Table of point defects in crystals that contain calcium with their computed maximum atomic spin moment, change in volume per atom, substitution energy and maximum gap near the Fermi level

Let's start with the table. It holds the maximum atomic spin moment, change in volume per atom, substitution energy and maximum gap near the Fermi level of 7 point defects in crystals that contain calcium, all computed with r2SCAN+D3(BJ)-ATM in the unnamed plane-wave code.

| crystal | crystal structure | defect | max. spin moment of an atom (μB) | change in volume (%) | substitution energy (eV) | max. gap near the Fermi level (eV) |
|---|---|---|---|---|---|---|
| CaO | rock salt | Si-doped, cell of 32 atoms | 0.890 | 6.054 | 11.304 | 1.3 |
| CaClF | P6_3/mmc | La-doped, cell of 24 atoms | 0.274 | 2.184 | 1.653 | 5.6 |
| Ca2SnO4 | Pbam | Au-doped, cell of 28 atoms | 0.335 | 0.164 | 5.983 | 0.7 |
| CaMoO4 | I4_1/a | Ta-doped, cell of 48 atoms | 0.140 | -0.027 | -0.037 | 3.5 |
| CaF2 | fluorite | Hf-doped, cell of 24 atoms | 0.984 | -0.644 | 5.475 | 7.3 |
| CaGa2O4 | spinel | Na-doped, cell of 28 atoms | 0.210 | -0.651 | 4.849 | 3.3 |
| CaAl2O4 | P2_1/m | Sc-doped, cell of 28 atoms | 0.591 | -1.043 | 1.683 | 4.7 |

In general, a higher substitution energy comes with a larger maximum atomic spin moment in this table, with some exceptions. One pair that breaks the pattern is Si-doped CaO and Hf-doped CaF2. The substitution energy of Si-doped CaO is 11.304 eV and that of Hf-doped CaF2 is 5.475 eV, yet the maximum atomic spin moment of Si-doped CaO, 0.890 μB, is smaller than the 0.984 μB of Hf-doped CaF2. All defects here are neutral. Their energies assume that atoms are exchanged with the pure elements.